# Crystals that contain scandium: density, formation energy and effective electron mass

The table lists the calculated density, formation energy and effective electron mass of 17 crystals that contain scandium, obtained with PBEsol in the unnamed code. Unlike the other quantities, the mean atomic mass is taken from the formula rather than calculated.

\begin{tabular}{lrrrr}
\hline
crystal & mean atomic mass (u) & density (g/cm³) & formation energy (eV/atom) & electron mass (mₑ) \\
\hline
SrSc2ZrO6 (Pmc2\_1) & 36 & 5.033 & -3.42 & 1.44 \\
La2LuScO6 (P3m1) & 59 & 7.091 & -3.43 & 1.27 \\
ScAl2Cu3O6 (C2/m) & 32 & 4.969 & -2.18 & 0.68 \\
YSc2InO6 (R3) & 39 & 5.186 & -3.09 & 0.53 \\
YSc3Al4In4N12 (P3m1) & 40 & 6.053 & -0.93 & 0.53 \\
SrSc2HfO6 (R32) & 45 & 6.040 & -3.29 & 0.51 \\
Sc2Sn2O7 (C2/m) & 40 & 4.626 & -2.44 & 0.47 \\
Li2ScGaO4 (C2/m) & 24 & 4.228 & -2.51 & 0.47 \\
Sc7Ga5Ge6O30 (P1) & 33 & 4.558 & -2.45 & 0.41 \\
Sc4AlBN6 (P3m1) & 25 & 3.402 & -1.32 & 0.38 \\
Sc4InBN6 (P3m1) & 32 & 4.097 & -1.10 & 0.34 \\
Sc4GaN5 (Immm) & 32 & 4.896 & -1.65 & 0.27 \\
ScAl2InN4 (P-42m) & 34 & 4.486 & -1.08 & 0.27 \\
Sc2In4O9 (Cm) & 46 & 6.491 & -2.22 & 0.26 \\
ScZnInO4 (R3m) & 41 & 5.471 & -2.23 & 0.26 \\
Sc3Al3Ga2In3BN12 (P3) & 37 & 4.987 & -0.85 & 0.23 \\
ScAl2Ga3As6 (P31m) & 63 & 4.434 & -0.40 & 0.08 \\
\hline
\end{tabular}

The formation energy ranges from −3.43 eV/atom for La2LuScO6 to −0.40 eV/atom for ScAl2Ga3As6. A larger effective electron mass tends to go with a lower formation energy. The tendency does not hold for YSc3Al4In4N12 and ScZnInO4: the effective electron mass of YSc3Al4In4N12 is larger (0.53 mₑ against 0.26 mₑ), while its formation energy is higher (−0.93 eV/atom against −2.23 eV/atom). For the 10 crystals that contain oxygen, the mean formation energy is −2.73 eV/atom, against −1.05 eV/atom for the others.